Crystals that contain boron, with transverse speed of sound, minimum optical phonon frequency and bulk modulus

This table holds calculated transverse speed of sound, minimum optical phonon frequency and bulk modulus for 16 crystals that contain boron. The method is SevenNet-0, and the program is SevenNet 0.13.0.

| crystal | structure | transverse speed of sound (km/s) | min. optical phonon at Γ (cm⁻¹) | bulk modulus (GPa) |
|---|---|---|---|---|
| AlB4N5 | R3m | 7.3 | 158 | 352 |
| CrMoB2 | I4_1md | 3.4 | 101 | 297 |
| TaB2 | P6_3/mmc | 3.4 | 51 | 295 |
| B2PN | R3m | 5.0 | 265 | 249 |
| Al5B3N8 | Pm | 5.7 | 140 | 239 |
| MnCoB | Cm | 3.3 | 116 | 208 |
| Al2InB3N6 | P3m1 | 4.2 | 70 | 194 |
| InBN2 | P-4m2 | 3.1 | 156 | 171 |
| AlB4As4N | R3m | 3.5 | 66 | 133 |
| GaB4AsP4 | R3m | 3.6 | 68 | 124 |
| Al3BAs2P2 | Pm | 3.3 | 78 | 82 |
| Al4GaB3As8 | Cm | 2.7 | 67 | 76 |
| Ba3Mg2CdB3O9F3 | R3 | 2.4 | 43 | 75 |
| AlGaBAs3 | P3m1 | 2.7 | 60 | 72 |
| Al3BSbAs3 | Ima2 | 2.6 | 62 | 70 |
| InBSbAs | Pm | 1.3 | 20 | 22 |

The minimum optical phonon frequency ranges from 20 cm⁻¹ for InBSbAs up to 265 cm⁻¹ for B2PN. Crystals with a higher minimum optical phonon frequency mostly have a higher transverse speed of sound too. GaB4AsP4 and InBN2 are one counterexample. The minimum optical phonon frequency of InBN2 (156 cm⁻¹) is higher than that of GaB4AsP4 (68 cm⁻¹), but the transverse speed of sound of InBN2 (3.1 km/s) is lower than that of GaB4AsP4 (3.6 km/s). The minimum optical phonon frequency of AlB4N5 is 158 cm⁻¹, that of InBN2 156 cm⁻¹, close to each other. Yet the transverse speed of sound is 7.3 km/s for AlB4N5 and 3.1 km/s for InBN2. The 6 crystals that contain nitrogen have a mean minimum optical phonon frequency of 142 cm⁻¹. The others average 67 cm⁻¹.